Screening of crystals that contain yttrium by Grüneisen parameters

This table brings together the Grüneisen parameters of 13 crystals that contain yttrium. The numbers come from calculations with PET-OMAD-S in UPET. Mean atomic masses are included for reference. They come from the formulas, not from the calculations.

```
crystal,structure,mean atomic mass (u),Grüneisen parameter at 300 K
YPt3,Cu3Au type,168.54,2.369
YPb3S4,Pm-3m,104.84,2.362
YPd3,Cu3Au type,102.04,2.212
YTaSe4,P2/c,97.62,1.112
LaYSe2,P4/mmm,96.44,2.310
YSc3Ag4,Im-3m,81.91,1.941
YTaS4,P2/c,66.35,1.134
Y4AsP3,Pm-3m,65.43,1.870
YScCu2,Heusler,65.24,1.512
Y4P3S,Pm-3m,60.08,1.301
YTaO4,P2/c,55.64,1.331
YScS2,P4/mmm,49.50,1.626
YGaN2,P3m1,46.66,0.738
```

YPt3 stands out with the largest Grüneisen parameter in the table (2.369), and YGaN2 has the smallest Grüneisen parameter (0.738). There is a general tendency for a higher mean atomic mass to come with a larger Grüneisen parameter, with some exceptions. Compare YScS2 with YTaSe4: the Grüneisen parameter is larger for YScS2 (1.626 against 1.112), while the mean atomic mass is lower (49.50 u against 97.62 u).